Computed maximum zone-centre phonon frequency without LO shift, density and transverse speed of sound for a set of crystals that contain molybdenum

Calculated values of the maximum zone-centre phonon frequency without LO shift, density and transverse speed of sound are presented for 10 crystals that contain molybdenum. The calculations were carried out with LAMMPS 22 Jul 2025 at the EAM level.

```
crystal   structure  max. phonon at Γ, no LO shift (cm⁻¹)  density (g/cm³)  transverse speed of sound (km/s)
Ti2Mo5         C2/m                                   308              8.5                               3.4
TiMo3          R-3m                                   311              8.7                               3.4
AlPtMo6        Pm-3                                   332             10.2                               3.2
AgMo      CsCl type                                   194             10.3                               2.8
TiTaMo2        Pmmm                                   286             10.6                               2.8
TiTaMo2        P4mm                                   258             10.6                               2.8
TiTa4Mo5     P4/mmm                                   243             12.5                               2.6
TaMo2        I4/mmm                                   226             12.7                               2.8
Ta2CoMo     Heusler                                   197             13.6                               1.9
WMo            Cmme                                   271             14.7                               3.1
```

In broad terms, the maximum zone-centre phonon frequency without LO shift tends to be higher where the transverse speed of sound is higher. Comparing AgMo with TiTa4Mo5 illustrates a departure from the trend. With a transverse speed of sound of 2.8 km/s against 2.6 km/s, AgMo might be expected to follow the pattern, yet its maximum zone-centre phonon frequency without LO shift of 194 cm⁻¹ is lower than the 243 cm⁻¹ found for TiTa4Mo5. Averaged over the 5 crystals that contain tantalum, the transverse speed of sound is 2.6 km/s. For the other crystals the mean is 3.2 km/s.